## Computed bulk modulus and transverse speed of sound for a set of crystals of 5 elements

For 14 crystals of 5 elements, the table reports bulk modulus and transverse speed of sound as obtained from calculations with SevenNet-0. These calculations were carried out in SevenNet.

```
crystal         structure  bulk modulus (GPa)  transverse speed of sound (km/s)
Li2MgSnSe2S2           Pc                30.6                               2.0
NaLiMgC2O6             R3                37.1                               3.3
BaSrHfTiO6             Cm               127.2                               3.4
ScBiSb2Te3Se3          Pm                11.8                               1.0
ZrHfSiGeO8           Imm2               219.3                               4.1
SrHf2Si6PbO18        P312                99.0                               3.2
NaLiH4Cl2O2          Cmcm                19.8                               2.4
BaSrHfNbO6           Pmmm               156.8                               3.2
Na3Ta2AgSb2O12         R3               146.7                               3.4
Mg4SiGeSn2N8           P1               137.1                               4.0
AlGa3Te2Se2S2          P1                19.0                               1.7
CsKZnS2O6             R3m                37.5                               2.2
BaScNbSnO6            R3m               112.4                               2.6
HfSiGeSnO8             P2               210.9                               3.6
```

The bulk modulus ranges from 11.8 GPa for ScBiSb2Te3Se3 to 219.3 GPa for ZrHfSiGeO8. In most cases, a higher transverse speed of sound goes with a higher bulk modulus. One exception concerns NaLiMgC2O6 and BaScNbSnO6. Of the two, NaLiMgC2O6 has the higher transverse speed of sound, at 3.3 km/s compared with 2.6 km/s. Its bulk modulus of 37.1 GPa is nevertheless lower than the 112.4 GPa found for BaScNbSnO6. The 3 crystals that contain germanium have a mean bulk modulus of 189.1 GPa. The remaining crystals average 72.5 GPa.